**Computed mean nearest-neighbour distance and density for crystals of space group I4/mmm that contain oxygen**

Below, 11 crystals of space group I4/mmm that contain oxygen are listed together with their mean nearest-neighbour distance and density. All values were computed in SevenNet with SevenNet-0.

```
crystal        mean nearest-neighbour distance (Å)  density (g/cm³)
Ce2BiO2                                       2.58             8.14
Zr2Pb3O7                                      2.22             8.09
Ce2SbO2                                       2.56             7.06
La2CuO4                                       2.14             7.02
Sr4Hf3O10                                     2.21             6.93
Ce2AsO2                                       2.52             6.82
Ba4Zr2SnPbO12                                 2.29             6.71
Na2HgO2                                       2.15             5.70
SrO2                                          1.88             4.56
CsO2                                          1.93             3.74
SiO2                                          1.62             1.87
```

Density and mean nearest-neighbour distance are positively correlated in this set: crystals whose density is higher mostly have a larger mean nearest-neighbour distance. La2CuO4 and Ba4Zr2SnPbO12 run counter to this tendency. With 7.02 g/cm³, La2CuO4 has a higher density than Ba4Zr2SnPbO12 with 6.71 g/cm³, but a smaller mean nearest-neighbour distance: 2.14 Å compared with 2.29 Å.